This memo reports volume per atom and band gap for 15 crystals of space group P-3m1 that contain oxygen. All values come from PBEsol calculations in Quantum ESPRESSO 7.5. Band gaps calculated with PBEsol usually come out smaller than measured ones. The calculations say nothing about whether each of these crystals can be made. Some of them exist only on paper.

```
crystal,volume per atom (Å³),band gap (eV)
Ba3SrNb2O9,15.426,3.022
Ba3TiSn2O9,13.553,2.567
Ba2SO,25.155,2.046
Mg6SeSO4,12.303,0.000
Zr2NbO6,10.589,0.000
Ba3ZrTi2O9,13.232,2.129
ScInAg2O4,14.045,0.806
Mg3SO2,11.872,0.433
Ti4In2CO,14.342,0.000
CdCu2SiO4,11.741,0.000
HfTa2O6,10.132,0.000
CuAuO2,11.074,0.000
Nb3CO2,10.947,0.000
Y2SO2,16.005,2.889
Ca2SiO4,12.849,4.208
```

In general, where the band gap is larger, the volume per atom is larger too. The trend fails for Ca2SiO4 against Ba2SO: Ca2SiO4 leads in band gap (4.208 eV against 2.046 eV), but its volume per atom is smaller (12.849 Å³ against 25.155 Å³). The tendency also fails for Mg3SO2 relative to Ti4In2CO. The band gap of Mg3SO2 is larger, at 0.433 eV against 0.000 eV, but its volume per atom is smaller, at 11.872 Å³ against 14.342 Å³. For the 4 crystals that contain barium, the band gap averages 2.441 eV. The rest average 0.758 eV.